Calculations with PBE, carried out in GPAW, gave the band gap and effective electron mass of 9 crystals of space group C2 shown in the table. Before the properties were calculated, each structure had been relaxed at the PBEsol level. The mean atomic mass column was determined from the composition alone and did not depend on the calculations.

| crystal | mean atomic mass (u) | band gap (eV) | electron mass (mₑ) |
|---|---|---|---|
| Si3CO8 | 19 | 6.0 | 0.649 |
| Si2GeO6 | 25 | 4.8 | 0.530 |
| Hf2GeO6 | 58 | 4.1 | 0.581 |
| Ge3CO8 | 30 | 3.5 | 0.531 |
| Ge2SeS3 | 53 | 2.0 | 0.707 |
| LiAgP2S6 | 37 | 1.2 | 1.447 |
| Sn3CO8 | 41 | 1.0 | 0.381 |
| CdHgSnSe2S2 | 93 | 0.9 | 0.135 |
| Ga3In5S8 | 65 | 0.4 | 0.315 |

When the crystals were compared pairwise, the one with the higher mean atomic mass usually had the smaller band gap. Compared with LiAgP2S6, Hf2GeO6 had a higher mean atomic mass (58 u against 37 u) but a larger band gap (4.1 eV against 1.2 eV), contrary to the trend. In the series Si3CO8 6.0 eV, Ge3CO8 3.5 eV, Sn3CO8 1.0 eV, where only one element changed down a group, the band gap decreased at each step.